### Crystals with the Heusler structure that contain mercury compared by net spin moment per atom and Fermi velocity

Calculations with PBEsol, run in FLEUR MaX-R8.1, provide the net spin moment per atom and Fermi velocity of the 8 crystals with the Heusler structure that contain mercury in the table below. We use crystal structures that PBE relaxed beforehand.

<table>
<tr><th>crystal</th><th>net moment per atom (μB)</th><th>mean Fermi velocity (×10⁵ m/s)</th></tr>
<tr><td>LiErHg2</td><td>0.6</td><td>1.0</td></tr>
<tr><td>LiSmHg2</td><td>1.5</td><td>1.4</td></tr>
<tr><td>LiNdHg2</td><td>1.0</td><td>1.7</td></tr>
<tr><td>Eu2AlHg</td><td>3.5</td><td>2.5</td></tr>
<tr><td>Eu2InHg</td><td>3.5</td><td>2.6</td></tr>
<tr><td>Eu2CdHg</td><td>3.5</td><td>2.9</td></tr>
<tr><td>Eu2HgBi</td><td>3.7</td><td>3.4</td></tr>
<tr><td>LiGdHg2</td><td>1.8</td><td>5.3</td></tr>
</table>

Of all entries, Eu2HgBi has the largest net spin moment per atom, at 3.7 μB, and LiErHg2 the smallest net spin moment per atom, at 0.6 μB. Crystals with a higher Fermi velocity mostly have a larger net spin moment per atom as well. Compare LiGdHg2 with Eu2AlHg: the Fermi velocity is 5.3 ×10⁵ m/s for LiGdHg2 and 2.5 ×10⁵ m/s for Eu2AlHg, while the net spin moment per atom is 1.8 μB and 3.5 μB. So the crystal with the higher Fermi velocity here has the smaller net spin moment per atom. If we average over the 4 crystals that contain europium, we obtain a net spin moment per atom of 3.5 μB. The remaining crystals give 1.2 μB.